**Table of density, formation energy, mean nearest-neighbour distance and density of states near the Fermi level for crystals that contain cobalt**

The density, formation energy, mean nearest-neighbour distance and density of states near the Fermi level of 14 crystals that contain cobalt were obtained from PBEsol calculations run in VASP, and the results are tabulated here.

```
crystal	structure	density (g/cm³)	formation energy (eV/atom)	mean nearest-neighbour distance (Å)	DOS within 0.2 eV of the Fermi level (states/eV per atom)
CoSb2	Pnnm	8.552	-0.2223	2.5155	0.31
Be2CoNi	Heusler	6.636	-0.4396	2.2256	0.37
CoNiSnS4	Cm	4.877	-0.4054	2.2359	0.40
Al3CoCu2	Fmm2	5.536	-0.1121	2.4259	0.49
Al2CoNi	Cm	6.054	-0.5247	2.4357	0.51
CoNiSn2	P-3m1	8.880	-0.1966	2.5559	0.61
Mn5Co4Pt	P4/mmm	9.939	-0.0205	2.4651	0.76
Fe7Co	P2/m	8.556	0.0036	2.4171	0.89
VCo3Si4	R3	6.264	-0.5616	2.2940	0.91
Co6NiRh	Pmm2	9.852	0.0247	2.4382	1.00
CoNi2Cu	P-6m2	9.373	0.0220	2.4375	1.16
Al2Co3Ru3	P-6m2	8.986	-0.0644	2.5628	1.24
AlCo4W	F-43m	10.807	-0.1001	2.4218	1.33
Co2Rh	C2/m	10.549	0.0780	2.4674	1.47
```

Crystals with a higher density of states near the Fermi level mostly had a higher density as well. The tendency did not hold for Al3CoCu2 and CoSb2. Al3CoCu2 had a density of states near the Fermi level of 0.49 states/eV per atom and a density of 5.536 g/cm³, while CoSb2 had 0.31 states/eV per atom and 8.552 g/cm³, so the higher density of states near the Fermi level came with the lower density.